# Results for crystals that contain zinc: density and band gap

We calculate density and band gap for 13 crystals that contain zinc with PBEsol, running the unnamed code, and list the results below. The column of mean atomic mass comes from the chemical formula alone.

| crystal | density (g/cm³) | mean atomic mass (u) | band gap (eV) |
|---|---|---|---|
| Zn2Cd3O5 (I4/mmm) | 7.74 | 54.8 | 0.0 |
| V2Zn5In (C222) | 7.45 | 68.0 | 0.0 |
| ZnTe (rock salt) | 7.08 | 96.5 | 0.0 |
| HgZnTe2 (R3m) | 6.96 | 130.3 | 0.0 |
| MgZn5Te6 (P-31m) | 6.61 | 93.1 | 0.0 |
| Zn3HgTe4 (P6_3mc) | 6.40 | 113.4 | 0.7 |
| ZnGaN2 (P-4m2) | 5.89 | 40.8 | 0.0 |
| Nb2ZnCdO7 (Imma) | 5.87 | 43.2 | 1.7 |
| ZnPbSeS (R3m) | 5.76 | 95.9 | 0.8 |
| MgZn2CdO4 (Pm) | 5.38 | 41.4 | 0.8 |
| ZnSiP2 (I-42d) | 3.45 | 38.9 | 1.2 |
| MgZn2S3 (Cmc2_1) | 3.43 | 41.9 | 2.5 |
| Mg3ZnSe2S2 (C2) | 3.20 | 45.0 | 2.5 |

The density and the band gap tend to move in opposite directions: a higher density usually comes with a smaller band gap. Not every pair follows the pattern. For Nb2ZnCdO7 and MgZn2CdO4, the densities are 5.87 g/cm³ and 5.38 g/cm³, so Nb2ZnCdO7 has the higher density, yet the band gaps are 1.7 eV and 0.8 eV, and the band gap of Nb2ZnCdO7 is the larger one. Zn2Cd3O5 has the highest density in the table, at 7.74 g/cm³, and Mg3ZnSe2S2 the lowest, at 3.20 g/cm³.